Distance to the site's neighbours and change in volume per atom of germanium-doped crystals, calculated values

The table lists the distance to the site's neighbours and change in volume per atom of 14 germanium-doped crystals, calculated with PBE in VASP.

| crystal | crystal structure | defect | mean distance to neighbours (Å) | change in volume (%) |
|---|---|---|---|---|
| Fe2SiO4 | spinel | Ge-doped, cell of 28 atoms | 1.80 | 1.76 |
| AlN | zinc blende | Ge-doped, cell of 54 atoms | 1.90 | 0.23 |
| Sc3Al2N5 | R-3m | Ge-doped, cell of 40 atoms | 2.10 | 0.27 |
| NiCu2 | fluorite | Ge-doped, cell of 24 atoms | 2.33 | 0.89 |
| GaP | zinc blende | Ge-doped, cell of 32 atoms | 2.43 | 0.95 |
| Ga6BiAs5 | Cm | Ge-doped, cell of 36 atoms | 2.52 | 0.80 |
| Ga2In3As2P3 | Cm | Ge-doped, cell of 30 atoms | 2.56 | 0.80 |
| YScGaN3 | P3m1 | Ge-doped, cell of 24 atoms | 2.56 | 9.62 |
| GaIn2As3 | P3m1 | Ge-doped, cell of 36 atoms | 2.60 | 0.59 |
| V6SnSb | Pm-3 | Ge-doped, cell of 32 atoms | 2.69 | -1.42 |
| InSb | wurtzite | Ge-doped, cell of 36 atoms | 2.77 | -0.53 |
| GaIn2Te3 | P-3m1 | Ge-doped, cell of 24 atoms | 3.02 | -0.11 |
| Sr2AsH | P4/mmm | Ge-doped, −1% biaxial strain in the (001) plane, cell of 32 atoms | 3.25 | -0.82 |
| KBi2 | cubic Laves | Ge-doped, cell of 24 atoms | 3.27 | -1.10 |

Of all entries, the distance to the site's neighbours is largest for Ge-doped KBi2, at 3.27 Å, and smallest for Ge-doped Fe2SiO4, at 1.80 Å. The table shows change in volume per atom and distance to the site's neighbours moving in opposite directions: where the change in volume per atom is larger, the distance to the site's neighbours is mostly smaller. Ge-doped YScGaN3 and Ge-doped AlN run against this tendency. The change in volume per atom of Ge-doped YScGaN3 is larger (9.62 % against 0.23 %), yet its distance to the site's neighbours is larger (2.56 Å against 1.90 Å).